Calculated maximum shift of a host atom, defect formation energy and outward shift of the neighbours of point defects in crystals that contain sulfur

The values in the table are not measured but calculated: maximum shift of a host atom, defect formation energy and outward shift of the neighbours for 13 point defects in crystals that contain sulfur, obtained with PET-MAD-S 1.6 in UPET 0.3.1.

| crystal | crystal structure | defect | max. shift of a host atom (Å) | defect formation energy (eV) | mean outward shift of neighbours (Å) |
|---|---|---|---|---|---|
| Cu6SeS5 | P3m1 | S vacancy (site 2 of 5), cell of 35 atoms | 1.77 | 1.638 | -0.6 |
| Zn5TeSe3S | Imm2 | Se vacancy (site 2 of 3), cell of 29 atoms | 0.77 | 4.138 | -0.1 |
| TaSn2SeS5 | – | Se vacancy, sheet, cell of 35 atoms | 0.58 | 1.159 | 0.1 |
| ZrSnSe2S2 | Cc | S vacancy (3-fold site), cell of 23 atoms | 0.44 | 1.696 | 0.2 |
| CdPb2SeS2 | P3m1 | S vacancy (next to 3 Cd and 3 Pb), cell of 23 atoms | 0.31 | 2.884 | 0.0 |
| Cu6Hg3As4S12 | R3 | As vacancy (site 2 of 2), cell of 24 atoms | 0.21 | 1.652 | 0.0 |
| In2SiS | R3m | In-on-Si antisite, cell of 28 atoms | 0.20 | 0.642 | 0.1 |
| Al2S3 | R-3c | Al vacancy, cell of 39 atoms | 0.18 | 2.494 | 0.0 |
| KCu4S3 | P4/mmm | Cu vacancy, cell of 31 atoms | 0.14 | 0.390 | -0.1 |
| Hg4TeSeS2 | P-4m2 | Se-on-Te antisite, cell of 32 atoms | 0.12 | -0.177 | -0.1 |
| TiSn3Se4S4 | C2/m | Se-on-Sn antisite (next to 2 S and 4 Se), cell of 24 atoms | 0.03 | 2.127 | 0.0 |
| Sn4SeS7 | R3m | Se-on-Sn antisite (next to 6 S), cell of 24 atoms | 0.02 | 2.650 | 0.0 |
| HfSnS4 | Imma | Sn-on-Hf antisite, cell of 24 atoms | 0.02 | 3.888 | 0.0 |

Comparing the defect formation energy and the maximum shift of a host atom column, we find no clear trend between them. Compare the S vacancy in Cu6SeS5 with the As vacancy in Cu6Hg3As4S12. Their defect formation energies are almost equal, 1.638 eV and 1.652 eV, while their maximum shifts of a host atom differ clearly: 1.77 Å against 0.21 Å. Looking down the defect formation energy column, the largest value belongs to the Se vacancy in Zn5TeSe3S (4.138 eV) and the smallest to the Se-on-Te antisite in Hg4TeSeS2 (-0.177 eV).